Density of states near the Fermi level and density, calculated for crystals that contain lithium

This brief covers 12 crystals that contain lithium. Their density of states near the Fermi level and density were calculated with rSCAN, run in VASP.

| crystal | structure | DOS within 0.2 eV of the Fermi level (states/eV per atom) | density (g/cm³) |
|---|---|---|---|
| LiGa3 | Cu3Au type | 0.3 | 5.6 |
| LiGa2Rh | Heusler | 0.3 | 7.7 |
| LiY2Si2 | P4/mbm | 0.6 | 3.7 |
| Li2GaRh | F-43m | 0.3 | 5.9 |
| LiHg | CsCl type | 0.3 | 9.7 |
| Li2NbSe2 | P-4m2 | 0.7 | 4.3 |
| LiInAg2 | Heusler | 0.3 | 7.9 |
| LiAl2Ir | Heusler | 0.4 | 7.8 |
| LiIn2Ir | Heusler | 0.3 | 10.4 |
| LiHg2Si2 | P4/mbm | 0.4 | 7.8 |
| LiC6 | P6/mmm | 0.2 | 2.2 |
| LiPb | CsCl type | 0.3 | 8.0 |

Of all the entries, LiIn2Ir has the highest density, at 10.4 g/cm³. The lowest density, 2.2 g/cm³, is found for LiC6. No clear link between the density and the density of states near the Fermi level appears in these data.